For 17 crystals that contain gallium I calculated the formation energy and volume per atom with PBEsol, running the calculations in VASP. The results are in the table that follows. The column for mean atomic mass needs no calculation. It follows from the formula of each crystal.

| crystal | mean atomic mass (u) | formation energy (eV/atom) | volume per atom (Å³) |
|---|---|---|---|
| Al2Ga2In4Sb3As5 (Amm2) | 87.04 | -0.179 | 27.65 |
| Al3GaSb2As2 (R3m) | 68.00 | -0.207 | 26.03 |
| Ga8Sb3As4N (P3m1) | 77.30 | -0.087 | 23.37 |
| Y6AlGaC2 (R-3m) | 65.42 | -0.486 | 22.43 |
| AlGa7Sb2P6 (Pm) | 59.03 | -0.278 | 22.06 |
| Ga2InP3 (Cmc2_1) | 57.86 | -0.325 | 21.69 |
| Ga4InP5 (Cm) | 54.86 | -0.353 | 21.05 |
| Ga4AsP2N (R3m) | 53.72 | -0.231 | 18.47 |
| GaIn3AsN3 (P3m1) | 66.39 | 0.069 | 17.00 |
| LiMgGa2 (P2/m) | 42.67 | -0.234 | 16.80 |
| TaGaP (P-62m) | 93.88 | -0.251 | 15.40 |
| Al4Ga3As2N5 (R3m) | 38.36 | -0.826 | 13.40 |
| AlGaIn2N4 (I-4) | 47.80 | -0.523 | 12.99 |
| AlGaCu2O4 (Pc) | 35.97 | -1.592 | 11.29 |
| Mn3GaCo3Si (P4mm) | 54.93 | -0.203 | 11.01 |
| ScGa2BN4 (P3m1) | 31.41 | -0.719 | 10.75 |
| Sc6Al4GaInN12 (P-1) | 30.43 | -1.421 | 10.23 |

Of all the crystals here, GaIn3AsN3 has the highest formation energy (0.069 eV/atom), while AlGaCu2O4 has the lowest (-1.592 eV/atom). On the whole, the mean atomic mass is higher where the formation energy is higher, though not in every case.

The tendency does not hold for Ga4AsP2N and Y6AlGaC2. The formation energy of Ga4AsP2N is -0.231 eV/atom and that of Y6AlGaC2 is -0.486 eV/atom, but the mean atomic mass of Ga4AsP2N, 53.72 u, is lower than the 65.42 u of Y6AlGaC2. Of the crystals in the table, 8 contain aluminium. Their mean formation energy is -0.689 eV/atom, while the others average -0.259 eV/atom.